This table gathers calculated elastic constant C33 and maximum zone-centre phonon frequency without LO shift for 10 crystals that contain boron. The calculations were done in MACE 0.3.16 with MACE-MPA-0.

| crystal | structure | C33 (GPa) | max. phonon at Γ, no LO shift (cm⁻¹) |
|---|---|---|---|
| ScInB4N6 | P3m1 | 421 | 1085.17 |
| W3MoB8 | P3m1 | 602 | 866.54 |
| CrMoB2 | I-4m2 | 528 | 726.37 |
| TaVB2 | P-6m2 | 490 | 665.25 |
| ZrTaB2 | P4/mmm | 485 | 580.12 |
| GaCuBS4 | I-4 | 67 | 544.28 |
| InB4Sb4As | R3m | 55 | 489.04 |
| HfFeB | P-62m | 314 | 463.89 |
| InBSb2 | R3m | 120 | 459.33 |
| Zr2InB | P6_3/mmc | 182 | 419.60 |

On the whole, the maximum zone-centre phonon frequency without LO shift goes up with the elastic constant C33: where the elastic constant C33 is higher, the maximum zone-centre phonon frequency without LO shift tends to be higher too. The tendency does not hold everywhere. Compare Zr2InB and InB4Sb4As: the elastic constant C33 is 182 GPa for Zr2InB and 55 GPa for InB4Sb4As, while the maximum zone-centre phonon frequency without LO shift is 419.60 cm⁻¹ for Zr2InB and 489.04 cm⁻¹ for InB4Sb4As, so the maximum zone-centre phonon frequency without LO shift of Zr2InB is lower. A similar exception appears for CrMoB2 and ScInB4N6. Here the elastic constant C33 of CrMoB2 is higher, 528 GPa against 421 GPa for ScInB4N6, but the maximum zone-centre phonon frequency without LO shift of CrMoB2 is lower: 726.37 cm⁻¹ compared with 1085.17 cm⁻¹. Of the crystals in the table, W3MoB8 has the highest elastic constant C33, at 602 GPa, and InB4Sb4As has the lowest elastic constant C33, at 55 GPa.